Crystals of space group P-6m2 that contain iodine, with calculated lattice parameter c, volume per atom and density

Listed below are 6 crystals of space group P-6m2 that contain iodine with their lattice parameter c, volume per atom and density, as calculated with LDA in CP2K.

| crystal | c (Å) | volume per atom (Å³) | density (g/cm³) |
|---|---|---|---|
| Ca2IBr3 | 11.285 | 39.265 | 3.1 |
| Cd2IBr3 | 10.904 | 34.914 | 4.7 |
| Zn2IBr3 | 10.319 | 28.889 | 4.8 |
| Cu2IBr3 | 10.298 | 25.962 | 5.3 |
| La2Ni2I | 8.716 | 24.343 | 7.1 |
| La2Mn2I | 9.409 | 23.875 | 7.2 |

The crystals with the larger lattice parameter c generally also had the larger volume per atom. The tendency did not hold for La2Mn2I and La2Ni2I. With a larger lattice parameter c (9.409 Å against 8.716 Å), La2Mn2I nevertheless had the smaller volume per atom of the two (23.875 Å³ against 24.343 Å³). Of the crystals listed, Ca2IBr3 had the largest lattice parameter c, 11.285 Å, and La2Ni2I had the smallest lattice parameter c, 8.716 Å.